For 6 crystals of space group P4/mmm, the densities of states near the Fermi level were calculated with BLYP in Quantum ESPRESSO 7.5 and collected in the table below. The crystal structures had been relaxed with r2SCAN before these calculations. The column of mean atomic mass was derived from the chemical formula alone and was not calculated.

| crystal | mean atomic mass (u) | DOS within 0.2 eV of the Fermi level (states/eV per atom) |
|---|---|---|
| TaNbP2 | 84.0 | 0.74 |
| TaNbC2 | 74.5 | 0.35 |
| BaAl2SnO6 | 40.6 | 0.24 |
| TaNbB2 | 73.9 | 0.20 |
| ReMoO6 | 47.3 | 0.16 |
| WMoO6 | 47.0 | 0.15 |

- The density of states near the Fermi level was highest for TaNbP2 and lowest for WMoO6, with values of 0.74 states/eV per atom and 0.15 states/eV per atom.
- Where the density of states near the Fermi level was higher, the mean atomic mass was mostly higher too.
- Not every pair followed it. BaAl2SnO6 had a higher density of states near the Fermi level than ReMoO6 (0.24 states/eV per atom against 0.16 states/eV per atom), but a mean atomic mass of 40.6 u, which was lower than the 47.3 u of ReMoO6.
- The 3 crystals that contain niobium averaged 0.43 states/eV per atom in density of states near the Fermi level, while all other crystals averaged 0.18 states/eV per atom.